Calculations with PBEsol in CP2K 2026.2 gave the minimum direct gaps of 11 crystals of four elements. The table shows the results. The geometries come from an earlier relaxation with r2SCAN. Unlike the other columns, the mean atomic mass is not computed. It is fixed by the formula.

```
crystal	minimum direct gap (eV)	mean atomic mass (u)
AlIn3B2N6 (Cm)	0.7	40
NaLaTi2O6 (P4/mmm)	2.1	35
Sr2ZrSnO6 (I4/m)	4.1	48
HfPbBi2O6 (Pmm2)	1.0	90
GaCuW2O8 (C2/c)	0.9	52
SrLi4CS (P-6m2)	1.0	23
Hf4CoIr3Sb4 (P-43m)	1.3	153
NaLaHf2O6 (P4/mmm)	3.8	61
LiTaTeO6 (Imma)	3.0	46
LaLuAl2O6 (R32)	4.9	46
SrCaTi2O6 (P4/mmm)	2.1	32
```

LaLuAl2O6 has the largest minimum direct gap in the table, 4.9 eV. AlIn3B2N6 has the smallest, 0.7 eV. In this set, the minimum direct gap does not follow the mean atomic mass in any clear way.